Degree of spin polarisation near the Fermi level, density of states near the Fermi level and net spin moment per atom for a set of crystals with the Heusler structure

Calculated values of degree of spin polarisation near the Fermi level, density of states near the Fermi level and net spin moment per atom are reported here for 7 crystals with the Heusler structure. All calculations used AM05 as implemented in VASP 6.6.1.

```json
[
  {"crystal": "MnCo2Ge", "degree of spin polarisation (%)": 92.9, "DOS within 0.2 eV of the Fermi level (states/eV per atom)": 0.3, "net moment per atom (μB)": 1.25},
  {"crystal": "MnGaRh2", "degree of spin polarisation (%)": 86.4, "DOS within 0.2 eV of the Fermi level (states/eV per atom)": 0.7, "net moment per atom (μB)": 1.02},
  {"crystal": "VNi2Sb", "degree of spin polarisation (%)": 59.9, "DOS within 0.2 eV of the Fermi level (states/eV per atom)": 1.0, "net moment per atom (μB)": 0.39},
  {"crystal": "MnNi2Sb", "degree of spin polarisation (%)": 10.8, "DOS within 0.2 eV of the Fermi level (states/eV per atom)": 0.5, "net moment per atom (μB)": 0.98},
  {"crystal": "MnGaCo2", "degree of spin polarisation (%)": 74.1, "DOS within 0.2 eV of the Fermi level (states/eV per atom)": 0.6, "net moment per atom (μB)": 1.02},
  {"crystal": "MnRh2Ge", "degree of spin polarisation (%)": 4.3, "DOS within 0.2 eV of the Fermi level (states/eV per atom)": 0.5, "net moment per atom (μB)": 1.16},
  {"crystal": "FeRu2Sn", "degree of spin polarisation (%)": 45.0, "DOS within 0.2 eV of the Fermi level (states/eV per atom)": 0.7, "net moment per atom (μB)": 1.01}
]
```

Of all entries, VNi2Sb shows the highest density of states near the Fermi level (1.0 states/eV per atom) and MnCo2Ge the lowest (0.3 states/eV per atom). The data show a tendency for net spin moment per atom to decrease as density of states near the Fermi level increases: entries with a higher density of states near the Fermi level mostly have a smaller net spin moment per atom. The tendency does not hold for MnGaRh2 compared with MnNi2Sb. With density of states near the Fermi level values of 0.7 states/eV per atom and 0.5 states/eV per atom, their net spin moments per atom are 1.02 μB and 0.98 μB, so the net spin moment per atom of MnGaRh2 is larger.